### Linear thermal expansion coefficient at 300 K, minimum optical phonon frequency and heat capacity at 300 K of crystals that contain titanium

We consider 13 crystals that contain titanium. Their linear thermal expansion coefficient at 300 K, minimum optical phonon frequency and heat capacity at 300 K were calculated with Quantum ESPRESSO at the PBEsol level and are listed below.

```
crystal             linear thermal expansion at 300 K (×10⁻⁶/K)  min. optical phonon at Γ (cm⁻¹)  isobaric heat capacity at 300 K (J/(K·mol of atoms))
ZrTiO4 (I4_1/amd)                                          2.99                              102                                                  18.9
TiNbC2 (P-6m2)                                             3.64                              285                                                  17.9
TiVC2 (P-6m2)                                              4.29                              328                                                  17.2
TiTaC2 (R-3m)                                              5.23                              193                                                  18.0
Ti3AlC (Pm-3m)                                             6.12                              228                                                  20.8
Ti2CN (P4/mmm)                                             6.15                              298                                                  17.8
HfTi2N3 (I4/mmm)                                           6.33                              163                                                  19.3
TiTaMo2 (Heusler)                                          6.78                              189                                                  24.5
TiAlN2 (P4/mmm)                                            7.42                              282                                                  18.0
TiAs (NiAs type)                                           8.04                              190                                                  23.7
TiPd3 (Cu3Au type)                                        10.10                              145                                                  24.4
TiAl3 (I4/mmm)                                            10.65                              202                                                  22.5
TiAl2 (Cmcm)                                              10.77                              172                                                  23.0
```

As the minimum optical phonon frequency increases, the heat capacity at 300 K mostly decreases. Not every pair follows this pattern. For TiAs the minimum optical phonon frequency is 190 cm⁻¹ and for ZrTiO4 it is 102 cm⁻¹, so TiAs has the higher minimum optical phonon frequency, yet the heat capacity at 300 K of TiAs, 23.7 J/(K·mol of atoms), is higher than the 18.9 J/(K·mol of atoms) of ZrTiO4. For the 5 crystals that contain carbon, the minimum optical phonon frequency averages 266 cm⁻¹, against 181 cm⁻¹ for the other crystals. TiVC2 shows the highest minimum optical phonon frequency in the table (328 cm⁻¹), while the lowest belongs to ZrTiO4 (102 cm⁻¹).